The following table gives calculated values for the effective electron mass and band gap of 11 crystals that contain hydrogen. All values come from PBEsol+D3(BJ) calculations performed in GPAW 26.7.0. The atomic positions and cell shapes had been optimized beforehand with PBEsol.

| crystal | electron mass (mₑ) | band gap (eV) |
|---|---|---|
| AgHS (Pmc2_1) | 0.3 | 1.0 |
| BaCaH4 (Pmn2_1) | 1.1 | 2.1 |
| NaLiH4N2 (Fdd2) | 0.4 | 2.2 |
| BaH2 (Pnma) | 0.6 | 2.5 |
| SrCaH4 (Pmn2_1) | 0.9 | 2.7 |
| CaH2 (Pnma) | 0.7 | 2.8 |
| SrH2 (Pnma) | 0.6 | 2.9 |
| NaHS (Pmc2_1) | 0.4 | 3.0 |
| KHS (Pmc2_1) | 0.5 | 3.0 |
| LiHS (Pmc2_1) | 0.5 | 3.3 |
| Li2HIO (Pnma) | 0.4 | 4.4 |

Among the crystals in the table, BaCaH4 has the largest effective electron mass, at 1.1 mₑ, while AgHS has the smallest, at 0.3 mₑ. Knowing the effective electron mass of a crystal in the table gives little indication of its band gap.